## Computed effective hole mass, band gap, formation energy and maximum zone-centre phonon frequency without LO shift for crystals that contain scandium

For 8 crystals that contain scandium I have computed the effective hole mass, band gap, formation energy and maximum zone-centre phonon frequency without LO shift with r2SCAN, using the unnamed plane-wave code. The results are collected in the table below.

| crystal | structure | hole mass (mₑ) | band gap (eV) | formation energy (eV/atom) | max. phonon at Γ, no LO shift (cm⁻¹) |
|---|---|---|---|---|---|
| Sc2Ge2Te4Se | Cm | 0.2 | 0.744 | -0.833 | 227.43 |
| ScAl3Ga2N6 | P3m1 | 0.7 | 3.172 | -1.296 | 830.06 |
| Sc3AlInN5 | R3m | 0.7 | 1.290 | -1.511 | 700.90 |
| Sc4InN5 | I4/mmm | 0.4 | 0.608 | -1.720 | 648.46 |
| Sc4GaN5 | I4/mmm | 0.4 | 0.535 | -1.757 | 723.88 |
| YSc4N5 | I4/mmm | 0.4 | 0.318 | -2.100 | 664.52 |
| ScTaO4 | Pnc2 | 2.7 | 4.151 | -3.470 | 856.35 |
| ScAlO3 | R-3c | 0.9 | 4.510 | -3.484 | 771.24 |

On the whole, crystals with a larger effective hole mass also have a larger band gap, although the rule is not without exceptions. I note an exception in Sc4GaN5 and Sc2Ge2Te4Se. Although Sc4GaN5 has a larger effective hole mass (0.4 mₑ) than Sc2Ge2Te4Se (0.2 mₑ), its band gap of 0.535 eV is smaller than the 0.744 eV found for Sc2Ge2Te4Se.